## Results for crystals that contain potassium: volume per atom and refractive index

The table below lists the volume per atom and refractive index of 8 crystals that contain potassium, as calculated with r2SCAN+D3(BJ) in the unnamed code. The mean atomic mass listed here is derived from the formula, not computed by the workflow.

| crystal | structure | mean atomic mass (u) | volume per atom (Å³) | long-wavelength refractive index |
|---|---|---|---|---|
| KMgF3 | cubic perovskite | 24.08 | 12.449 | 1.43 |
| K2MgZnF6 | Fm-3m | 28.19 | 12.771 | 1.46 |
| KZnF3 | cubic perovskite | 32.29 | 13.106 | 1.51 |
| K2S3 | Cmc2_1 | 34.88 | 26.277 | 1.97 |
| K2SeS2 | Cmc2_1 | 44.26 | 26.992 | 2.14 |
| KNbO3 | Amm2 | 36.00 | 12.864 | 2.23 |
| K2TaNbO6 | Imm2 | 44.80 | 12.719 | 2.24 |
| KNbO3 | P4mm | 36.00 | 12.829 | 2.27 |

The highest refractive index in this set belongs to KNbO3 (P4mm) (2.27), and the lowest refractive index belongs to KMgF3 (1.43). The two properties tend to move together: where the mean atomic mass is higher, the refractive index is usually higher too. The tendency does not hold for K2SeS2 and KNbO3 (P4mm). Here the crystal with the higher mean atomic mass is K2SeS2 (44.26 u against 36.00 u), but the refractive index of K2SeS2 (2.14) is lower than that of KNbO3 (P4mm) (2.27). For the 3 entries that contain fluorine, the refractive index averages 1.47, compared with 2.17 for all other entries.